## Formation energy, maximum atomic spin moment and mean nearest-neighbour distance of crystals of space group Pmmm that contain cobalt

Below are the formation energy, maximum atomic spin moment and mean nearest-neighbour distance of 7 crystals of space group Pmmm that contain cobalt. All values were calculated with PBE using VASP.

| crystal | formation energy (eV/atom) | max. spin moment of an atom (μB) | mean nearest-neighbour distance (Å) |
|---|---|---|---|
| CoCu3 | 0.127 | 1.5 | 2.50 |
| Mn3Fe9Co4 | 0.027 | 2.4 | 2.45 |
| MnFe2Co | 0.022 | 2.5 | 2.45 |
| Fe2CoNi | -0.002 | 2.6 | 2.51 |
| MnCoPdPt | -0.152 | 3.5 | 2.68 |
| MnFeCo2Ni2Pt2 | -0.154 | 3.4 | 2.58 |
| Ti4Al7Co | -0.406 | 1.0 | 2.72 |

The maximum atomic spin moment ranges from 1.0 μB for Ti4Al7Co up to 3.5 μB for MnCoPdPt. Across these crystals, the formation energy does not follow the maximum atomic spin moment in any obvious direction. For the 4 crystals that contain manganese, the maximum atomic spin moment comes to 3.0 μB on average, against 1.7 μB for the remaining ones.